Point defects in crystals that contain gold: change in volume per atom and distance to the site's neighbours

We calculated the change in volume per atom and distance to the site's neighbours of 10 point defects in crystals that contain gold. The method was PBEsol. The program was VASP. The results are collected in the table below.

```
crystal    crystal structure                      defect  change in volume (%)  mean distance to neighbours (Å)
CuAu3Sn4                P2/m                    8.33% Ga                   0.2                            2.793
AuSb2                   Pa-3                    12.5% Sn                  -0.5                            2.789
Au5Sb                    R32  As-doped, cell of 24 atoms                  -1.4                            2.908
Zn3Ni3Au2              P-4m2                    12.5% Li                  -1.0                            2.622
Ti3Au                  Pm-3n  Zn-doped, cell of 32 atoms                  -0.3                            2.812
TiAu2                 I4/mmm                    11.1% Ta                   0.4                            2.813
In2Ag9Au              P4/mmm                    5.56% Pt                  -0.7                            2.896
Mg5Au                    R32  Cu-doped, cell of 24 atoms                  -0.2                            3.018
Au5Sn                    R32  Cd-doped, cell of 24 atoms                  -0.6                            2.916
AgAu2Pd                 P2/m                    6.25% Mg                  -0.1                            2.825
```

The distance to the site's neighbours does not rise or fall in any clear way with the change in volume per atom. For these crystals, the two seem unrelated. The change in volume per atom is largest for TiAu2 with 11.1% Ta. Its value is 0.4 %. The change in volume per atom is smallest for As-doped Au5Sb. Its value is -1.4 %.